## Crystals that contain chromium: formation energy and maximum atomic spin moment

For 7 crystals that contain chromium, the formation energy and maximum atomic spin moment were calculated with PBE+U, using VASP, and the results are collected in the following table. The mean atomic mass given in the table is not a result of the calculations but follows directly from the formula.

```
crystal     structure  mean atomic mass (u)  formation energy (eV/atom)  max. spin moment of an atom (μB)
V2MnCrO8         C2/m                 28.07                      -2.251                              3.86
Li5CrSi2O8         C2                 16.93                      -2.679                              2.91
YCr2CdO6           Pm                 40.13                      -2.466                              2.90
ZnCrF5           C2/c                 30.34                      -2.820                              2.90
Na4CrNi3O8       R-3m                 28.00                      -1.564                              2.25
La2TiCrO7      Cmc2_1                 44.52                      -3.345                              2.06
SrCrInO4         Pnma                 45.49                      -2.143                              1.13
```

Within this set, the largest maximum atomic spin moment belongs to V2MnCrO8 (3.86 μB), while the smallest maximum atomic spin moment is found for SrCrInO4 (1.13 μB). The table shows a broad inverse tendency: where the maximum atomic spin moment is larger, the mean atomic mass is usually lower. One departure concerns YCr2CdO6 and Na4CrNi3O8. With a maximum atomic spin moment of 2.90 μB, YCr2CdO6 exceeds Na4CrNi3O8 (2.25 μB), while its mean atomic mass, at 40.13 u, is higher than that of Na4CrNi3O8, at 28.00 u. For Li5CrSi2O8 and YCr2CdO6 the maximum atomic spin moment is practically the same (2.91 μB and 2.90 μB), whereas the mean atomic mass is not (16.93 u and 40.13 u).